The gap between filled and empty levels and maximum atomic spin moment of 16 point defects in crystals that contain sulfur were computed with LDA in VASP. The table collects the results. Before these calculations, the structures were relaxed with r2SCAN.

```
crystal,crystal structure,defect,gap between filled and empty levels (eV),max. spin moment of an atom (μB)
CrCuS2,R3m,"Mn-doped, cell of 28 atoms",0.000,3.61
NaCrS2,R-3m,"S vacancy, cell of 27 atoms",0.084,2.91
CuInS2,I-42d,"Ru-doped, cell of 40 atoms",0.000,1.77
W2Mo2Se3S5,–,"11.1% I, sheet",0.172,0.50
CaSO4,Cmcm,"In-doped, cell of 48 atoms",0.245,0.48
ScBiSO2,P-6m2,"N-doped, cell of 30 atoms",0.199,0.48
Hg3S2Cl2,I2_13,12.5% Se,0.311,0.41
In2S3,R-3c,"Ag-doped, cell of 40 atoms",0.000,0.33
Na2H6SeSO10,P1,"Pb-doped, cell of 40 atoms",0.639,0.31
ZrSn2S6,–,"8.33% P, sheet",0.225,0.26
SnPS3,Pc,"S-on-P antisite (site 2 of 2), cell of 40 atoms",0.097,0.25
Mg2SeS,R3m,"H interstitial, cell of 33 atoms",0.357,0.24
PbSb2S3O3,Cm,"Sn-doped, cell of 27 atoms",0.104,0.23
SrAlGaS4,P4/nbm,"Sn-doped, cell of 28 atoms",0.059,0.19
ScAl2InS6,R3,"Hg-doped, cell of 40 atoms",0.000,0.08
ZnS,P6_3mc,"Hf-doped, cell of 32 atoms",0.000,0.00
```

Across the table, the gap between filled and empty levels does not predict the maximum atomic spin moment in any clear way. Of all entries, Mn-doped CrCuS2 has the largest maximum atomic spin moment (3.61 μB). Hf-doped ZnS has the smallest (0.00 μB).